### Point defects in crystals that contain zinc: substitution energy and change in volume per atom

Calculated values of substitution energy and change in volume per atom for 10 point defects in crystals that contain zinc follow. Method: MACE-MPA-0. Program: MACE.

| crystal | crystal structure | defect | substitution energy (eV) | change in volume (%) |
|---|---|---|---|---|
| ZnCdSiO4 | I2_12_12_1 | In-doped, cell of 28 atoms | 5.817 | 4.434 |
| Mg5ZnO6 | P2/m | Sb-doped, cell of 48 atoms | 4.507 | 3.886 |
| InGaZnO4 | R3m | Pb-doped, cell of 28 atoms | 3.532 | 4.665 |
| ZnS | R3m | P-doped, cell of 40 atoms | 1.615 | 0.387 |
| ZnCd3Te2S2 | Cmm2 | Au-doped, cell of 32 atoms | 1.386 | 1.282 |
| ZrZnNi4 | F-43m | Nb-doped, cell of 24 atoms | 0.999 | -1.290 |
| Zn3N2 | Ia-3 | Cu-doped, cell of 40 atoms | 0.722 | 0.201 |
| HfZn2 | cubic Laves | Nb-doped, cell of 24 atoms | 0.217 | -1.028 |
| ZnSnAs2 | I-42d | Se-doped, cell of 32 atoms | -0.332 | 0.259 |
| MgZn2S3 | R3m | Al-doped, cell of 48 atoms | -0.463 | -0.609 |

Al-doped MgZn2S3 sits at the bottom in substitution energy with -0.463 eV. In-doped ZnCdSiO4 sits at the top with 5.817 eV. A higher substitution energy mostly goes with a larger change in volume per atom in this table. Nb-doped ZrZnNi4 has a higher substitution energy than Se-doped ZnSnAs2 (0.999 eV against -0.332 eV). Its change in volume per atom is nevertheless smaller: -1.290 % against 0.259 %. Averaged over the 3 crystals that contain oxygen, the substitution energy is 4.619 eV. Averaged over the others, it is 0.592 eV. Defects are neutral. Energies refer to atoms exchanged with the pure elements.